We calculated the defect formation energy and maximum gap near the Fermi level for 17 point defects in crystals that contain lead using r2SCAN in the unnamed plane-wave code, and the results are gathered in the table.

```
crystal      crystal structure                                                    defect  defect formation energy (eV)  max. gap near the Fermi level (eV)
Pb4TeSe3                  Cmmm                         Pb interstitial, cell of 33 atoms                           2.4                               0.229
Pb4TeS3                   Amm2                Pb vacancy (site 1 of 3), cell of 31 atoms                           2.4                               0.888
Mg2SnPbSe4                Pmm2                       Pb-on-Sn antisite, cell of 32 atoms                          −0.6                               1.086
SnPb5Se2S4                Cmmm          S-on-Pb antisite (site 3 of 3), cell of 24 atoms                           3.1                               0.221
Mg3Pb4Se4S3                R3m                Pb vacancy (site 1 of 4), cell of 41 atoms                           1.9                               0.887
Pb3SeS2                   C2/m          Se-on-S antisite (site 3 of 3), cell of 36 atoms                           0.0                               0.654
CaMo2PbO8                  I-4                          H interstitial, cell of 25 atoms                           1.1                               1.813
PbTiO3                    P4mm                 O vacancy (1-fold site), cell of 29 atoms                           5.5                               1.459
Pb7Se2S5                  C2/m                         Pb interstitial, cell of 29 atoms                           2.6                               0.221
Ti3PbO8                   Cmmm  O vacancy (next to 1 O, 1 Pb and 2 Ti), cell of 23 atoms                           1.4                               2.012
CaHf2PbO6                 Imm2                       Ca-on-Pb antisite, cell of 40 atoms                          −4.4                               4.014
PbSe                 rock salt                          F interstitial, cell of 33 atoms                          −2.0                               0.716
ScTaPb2O6                 Amm2                              Pb vacancy, cell of 29 atoms                           4.4                               2.230
PbSb2S3O3                   Cm                 O vacancy (site 1 of 2), cell of 26 atoms                           2.9                               1.153
MgSn2Pb2Se5               Imm2         Se-on-Pb antisite (site 2 of 2), cell of 30 atoms                           2.1                               0.470
MoPbO4                  I4_1/a                              Pb vacancy, cell of 23 atoms                           5.9                               1.887
Pb7TeSe5S                  R3m                Se vacancy (site 1 of 5), cell of 41 atoms                           2.6                               0.554
```

Of all entries, the Pb vacancy in MoPbO4 has the highest defect formation energy (5.9 eV) and the Ca-on-Pb antisite in CaHf2PbO6 has the lowest defect formation energy (−4.4 eV). Knowing the maximum gap near the Fermi level of a crystal here tells you little about its defect formation energy, because the two do not track each other in any clear way.